## Point defects in crystals that contain sulfur: maximum gap near the Fermi level and change in volume per atom

This table covers 10 point defects in crystals that contain sulfur. Its columns hold the maximum gap near the Fermi level and change in volume per atom, which we obtain from r2SCAN+D3(BJ) calculations in the unnamed code.

| crystal | crystal structure | defect | max. gap near the Fermi level (eV) | change in volume (%) |
|---|---|---|---|---|
| ZnS | wurtzite | 5.56% Te | 2.58 | 2.3 |
| CuCSN | R3m | Se-doped, cell of 32 atoms | 2.28 | 1.8 |
| Zn3CdS4 | P3m1 | Ga-doped, cell of 32 atoms | 1.97 | -0.4 |
| BaLaAlS4 | P2_1/m | Sn-doped, cell of 28 atoms | 1.43 | 2.5 |
| GeS2 | P4_2/nmc | I-doped, cell of 24 atoms | 1.22 | 5.9 |
| InSbS | C2/m | Se-doped, cell of 36 atoms | 1.21 | 0.5 |
| Mo2SBr2 | Cmcm | Se-doped, cell of 30 atoms | 1.04 | -1.7 |
| Cu2GeSe2S | Cmc2_1 | P-doped, cell of 36 atoms | 0.31 | -0.2 |
| Cu2ZnSnS4 | I-4 | As-doped, cell of 32 atoms | 0.29 | 2.5 |
| NbS3 | P-1 | Zr-doped, cell of 32 atoms | 0.22 | -0.2 |

We see no clear link between the maximum gap near the Fermi level and the change in volume per atom here. Compare I-doped GeS2 and Se-doped InSbS. Their maximum gap near the Fermi level nearly matches (1.22 eV, 1.21 eV), while the change in volume per atom clearly differs (5.9 %, 0.5 %). We find the largest maximum gap near the Fermi level for ZnS with 5.56% Te, at 2.58 eV, and the smallest maximum gap near the Fermi level for Zr-doped NbS3, at 0.22 eV.